For 9 crystals that contain magnesium, the band gap and mean nearest-neighbour distance given here were calculated with PBEsol, using GPAW.

```
crystal     structure  band gap (eV)  mean nearest-neighbour distance (Å)
K3Mg2CdF9       P-3m1           5.31                                2.183
Mg2SiO4         P-3m1           4.65                                1.781
MgSiN2          I-42d           3.36                                1.844
MgScSe2I        I-4m2           1.71                                2.649
MgGeAsP    I2_12_12_1           1.16                                2.418
LuMg6Sc         P-6m2           0.00                                3.151
MgNiTe2         P-4m2           0.00                                2.542
MgCdAgSn        F-43m           0.00                                3.009
LiMgPdSn        P-42m           0.00                                2.769
```

The mean nearest-neighbour distance and the band gap tend to move in opposite directions: a larger mean nearest-neighbour distance usually comes with a smaller band gap. For K3Mg2CdF9 (mean nearest-neighbour distance 2.183 Å, band gap 5.31 eV) and Mg2SiO4 (mean nearest-neighbour distance 1.781 Å, band gap 4.65 eV), the tendency fails: the larger mean nearest-neighbour distance belongs to K3Mg2CdF9, yet its band gap is larger.